## A table of formation energy and volume per atom for crystals that contain phosphorus

Using VASP with PBEsol, the formation energy and volume per atom were calculated for 8 crystals that contain phosphorus. The table below shows what came out. The mean atomic mass is given for reference. It follows from the formula and is not something the calculations produce.

| crystal | formation energy (eV/atom) | mean atomic mass (u) | volume per atom (Å³) |
|---|---|---|---|
| RhP2 (P2_1/c) | -0.46 | 55 | 14.53 |
| NbReP2 (Pmm2) | -0.68 | 85 | 14.56 |
| Al6As4PN (Pmm2) | -0.50 | 42 | 19.90 |
| Ga5As4P (I-4m2) | -0.33 | 68 | 22.14 |
| GaBPN (Cm) | -0.18 | 31 | 12.01 |
| Al4Tl4Sb3AsP4 (P3m1) | 0.02 | 93 | 26.85 |
| MgCo6P4 (P-6m2) | -0.74 | 46 | 11.01 |
| B7Sb3P4 (R3m) | 0.07 | 40 | 14.22 |

As a rule, crystals with a higher mean atomic mass also have a larger volume per atom, though the rule does not hold in every case. We can see an exception when we compare RhP2 with Al6As4PN. RhP2 has the higher mean atomic mass (55 u against 42 u), and yet its volume per atom of 14.53 Å³ is smaller than the 19.90 Å³ of Al6As4PN.

We can split the table into two groups. The 3 crystals that contain arsenic have an average volume per atom of 22.96 Å³, and the other crystals average 13.27 Å³. Among these crystals, the volume per atom is largest for Al4Tl4Sb3AsP4, where it reaches 26.85 Å³. It is smallest for MgCo6P4, at 11.01 Å³.